For this table we took 8 crystals that contain strontium and ran PBE calculations in VASP to get their density, volume per atom and formation energy. The mean atomic mass was simply worked out from each formula and was not part of the calculated results.

| crystal | structure | density (g/cm³) | volume per atom (Å³) | formation energy (eV/atom) | mean atomic mass (u) |
|---|---|---|---|---|---|
| SrAg4As2 | R-3m | 7.40 | 21.45 | −0.3229 | 96 |
| SrHfAs6 | Cm | 6.52 | 22.80 | −0.3568 | 89 |
| SrGaNi2Si | I4mm | 5.63 | 17.85 | −0.4848 | 61 |
| SrTiSnPbSe6 | F-43m | 5.58 | 27.83 | −0.6017 | 94 |
| SrSnSe3 | Pnma | 5.19 | 28.37 | −0.9331 | 89 |
| Ba3Sr3Pb2S2 | P-4m2 | 4.66 | 41.07 | −1.0136 | 115 |
| Sr2TiNbS6 | P4/mmm | 3.77 | 22.37 | −1.4228 | 51 |
| SrLu2SnO6 | R32 | 7.42 | 14.60 | −2.7340 | 65 |

When we lined up density against volume per atom, the crystals with a higher density mostly had a smaller volume per atom, though not in every case. An exception we marked was SrTiSnPbSe6. Its density of 5.58 g/cm³ was higher than the 3.77 g/cm³ of Sr2TiNbS6, but its volume per atom of 27.83 Å³ came out larger than the 22.37 Å³ of Sr2TiNbS6. We found that SrTiSnPbSe6 was denser than Sr2TiNbS6 even though it had the larger volume per atom. The reason was that its atoms were heavier on average, 94 u against 51 u.

As a rule, PBE gives slightly too large volumes and therefore slightly too low densities. Calculations of this sort did not show which of these crystals can be made, and some of them have only ever existed on paper.